# Crystals of space group Fd-3m: Poisson's ratio and minimum optical phonon frequency

The following table gives the Poisson's ratio and minimum optical phonon frequency for 8 crystals of space group Fd-3m. Every entry is the result of a PBEsol calculation performed with the unnamed plane-wave code.

| crystal | Poisson's ratio | min. optical phonon at Γ (cm⁻¹) |
|---|---|---|
| In3Te4 | 0.43 | 16.6 |
| Si2Sb2O7 | 0.31 | -168.4 |
| Sn2As2O7 | 0.31 | -297.5 |
| La2Mn2O7 | 0.29 | 22.7 |
| NaIn | 0.28 | 98.6 |
| Sr2NF | 0.24 | 97.3 |
| LiGa | 0.23 | 174.2 |
| LiAl | 0.21 | 272.0 |

On the whole, crystals with a higher minimum optical phonon frequency have a lower Poisson's ratio, although there are exceptions. Consider In3Te4 and Sn2As2O7. The minimum optical phonon frequency is 16.6 cm⁻¹ for In3Te4 and -297.5 cm⁻¹ for Sn2As2O7, so In3Te4 has the higher minimum optical phonon frequency. Its Poisson's ratio, however, is higher: 0.43, as against 0.31. No crystal in the table exceeds In3Te4 in Poisson's ratio (0.43), and none falls below LiAl (0.21). A negative frequency in the table below is my shorthand for an imaginary one, and its presence tells us that this form of the structure is unstable.